# Computed mean nearest-neighbour distance and surface energy for films with (11-20) faces that contain arsenic

Using UPET 0.3.1 with PET-MAD-S 1.6, the mean nearest-neighbour distance and surface energy were calculated for 12 films with (11-20) faces that contain arsenic, and the results are collected below.

| crystal | crystal structure | film | mean nearest-neighbour distance (Å) | surface energy (J/m²) |
|---|---|---|---|---|
| ZnSnAs2(11-20) | P3m1 | 4.2 Å | 2.4595 | 0.50 |
| In4AsP3(11-20) | P3m1 | 6.3 Å | 2.5374 | 0.66 |
| Al3GaAs3P(11-20) | R3m | 10.0 Å | 2.4017 | 0.83 |
| Cd2AsCl(11-20) | P3m1 | 6.8 Å | 2.5537 | 0.26 |
| GaAlAs2(11-20) | P3m1 | 12.0 Å | 2.4326 | 0.69 |
| GaAs(11-20) | wurtzite | 4.0 Å | 2.4030 | 0.52 |
| AlInAsP(11-20) | P3m1 | 4.1 Å | 2.3902 | 0.56 |
| GaInAsN(11-20) | P3m1 | 7.4 Å | 2.1399 | -0.14 |
| In5As4P(11-20) | R3m | 4.3 Å | 2.5665 | 0.51 |
| BaAgAs(11-20) | P6_3/mmc | 6.8 Å | 2.8067 | 0.81 |
| PtAs(11-20) | NiAs type | 5.8 Å | 2.5077 | 0.80 |
| Al2In3As2P3(11-20) | R3m | 4.1 Å | 2.4036 | 0.57 |

For these crystals, mean nearest-neighbour distance and surface energy vary largely independently of one another. Of all entries, the surface energy is highest for Al3GaAs3P(11-20), at 0.83 J/m², and lowest for GaInAsN(11-20), at -0.14 J/m². Although their mean nearest-neighbour distance is almost equal, at 2.5374 Å for In4AsP3(11-20) and 2.5537 Å for Cd2AsCl(11-20), the two differ markedly in surface energy: 0.66 J/m² against 0.26 J/m².